Net spin moment per atom and density of states near the Fermi level of crystals that contain platinum

The table lists the net spin moment per atom and density of states near the Fermi level of 11 crystals that contain platinum. All values were calculated with LDA in SIESTA 5.4.2. Relaxation of the structures was done beforehand, with PBEsol.

```
crystal      structure  net moment per atom (μB)  DOS within 0.2 eV of the Fermi level (states/eV per atom)
MnFePdPt          Cmmm                       1.8                                                      1.064
Fe3Ni2Pt          Cmmm                       1.6                                                      0.656
Fe2Co3Ni2Pt       Pmmm                       1.4                                                      0.841
Mn3Cu2PtSb3       P3m1                       1.4                                                      0.427
Fe3NiPt3Ir        P2/m                       1.3                                                      0.820
Mn3Co2PtSb3       P3m1                       1.1                                                      0.434
MnFePd3Pt3        P2/m                       1.1                                                      0.794
MnNi5PdPt         Pmmm                       0.8                                                      1.585
CoCu6Pt         P4/mmm                       0.2                                                      0.793
Co2PtSi3        P4/mmm                       0.1                                                      0.849
Al4CoCu2Pt        Cmmm                       0.0                                                      0.412
```

At the top of the range in density of states near the Fermi level stands MnNi5PdPt, with 1.585 states/eV per atom. At the bottom stands Al4CoCu2Pt, with 0.412 states/eV per atom. In this table, no clear relation is seen between density of states near the Fermi level and net spin moment per atom. The crystals that contain palladium number 3. A mean density of states near the Fermi level of 1.148 states/eV per atom is found for them, against 0.654 states/eV per atom for the rest.